### Calculated density and volume per atom for crystals that contain germanium

Using the unnamed code with PBE, the density and volume per atom were calculated for 19 crystals that contain germanium. The table shows the results. Unlike the other columns, the mean atomic mass is not calculated but taken from the formula.

<table>
<tr><th>crystal</th><th>structure</th><th>mean atomic mass (u)</th><th>density (g/cm³)</th><th>volume per atom (Å³)</th></tr>
<tr><td>GeSe5</td><td>P4</td><td>77.9</td><td>3.39</td><td>38.2</td></tr>
<tr><td>CaZrGe</td><td>P4/mmm</td><td>68.0</td><td>3.16</td><td>35.7</td></tr>
<tr><td>GeI</td><td>rock salt</td><td>99.8</td><td>5.28</td><td>31.4</td></tr>
<tr><td>KGe3Pb</td><td>P6_3/mmc</td><td>92.8</td><td>5.11</td><td>30.2</td></tr>
<tr><td>Sc4GeSe</td><td>I4/mmm</td><td>55.2</td><td>3.24</td><td>28.3</td></tr>
<tr><td>CuGe6</td><td>Im-3m</td><td>71.3</td><td>4.66</td><td>25.4</td></tr>
<tr><td>GeSn</td><td>CsCl type</td><td>95.7</td><td>6.77</td><td>23.5</td></tr>
<tr><td>Ge5Sn</td><td>P3m1</td><td>80.3</td><td>5.97</td><td>22.4</td></tr>
<tr><td>CoSiGe3</td><td>P6/mmm</td><td>61.0</td><td>4.79</td><td>21.1</td></tr>
<tr><td>PtGe5</td><td>P4/mmm</td><td>93.0</td><td>7.60</td><td>20.3</td></tr>
<tr><td>Zr4HfGe3</td><td>P6_322</td><td>95.2</td><td>7.96</td><td>19.8</td></tr>
<tr><td>SiGe3</td><td>Cmmm</td><td>61.5</td><td>5.53</td><td>18.5</td></tr>
<tr><td>GeSn2O3</td><td>P4/nmm</td><td>59.7</td><td>5.62</td><td>17.6</td></tr>
<tr><td>PtGe</td><td>WC type</td><td>133.9</td><td>12.75</td><td>17.4</td></tr>
<tr><td>Pt3Ge2</td><td>P-6m2</td><td>146.1</td><td>13.99</td><td>17.3</td></tr>
<tr><td>Ti4Ge</td><td>P-3m1</td><td>52.8</td><td>5.10</td><td>17.2</td></tr>
<tr><td>TaPtGe4</td><td>P6/mmm</td><td>111.1</td><td>10.76</td><td>17.1</td></tr>
<tr><td>PtGe</td><td>Pnma</td><td>133.9</td><td>13.17</td><td>16.9</td></tr>
<tr><td>CuGe</td><td>P4/mmm</td><td>68.1</td><td>7.50</td><td>15.1</td></tr>
</table>

GeSe5 has the largest volume per atom in the table, 38.2 Å³, and CuGe the smallest, 15.1 Å³. On the whole, the density is lower where the volume per atom is larger. GeSn goes against this tendency. Its volume per atom is larger than that of Ti4Ge (23.5 Å³ against 17.2 Å³), yet its density, 6.77 g/cm³, is higher than the 5.10 g/cm³ of Ti4Ge. Why is GeSn the denser crystal when its atoms take up more room than those of Ti4Ge? The mean atomic mass decides it. It is 95.7 u for GeSn and only 52.8 u for Ti4Ge, and since density is mean atomic mass over volume per atom, this outweighs the larger volume. A second exception involves PtGe (WC type) and CuGe. PtGe (WC type) has the larger volume per atom (17.4 Å³ against 15.1 Å³), yet its density of 12.75 g/cm³ is higher than the 7.50 g/cm³ found for CuGe. Density is mean atomic mass over volume per atom. So even though PtGe (WC type) has more volume per atom than CuGe, its heavier atoms, 133.9 u on average against 68.1 u, make it the denser of the two. Averaged over the 5 crystals that contain platinum, the volume per atom is 17.8 Å³, compared with 24.6 Å³ for the rest.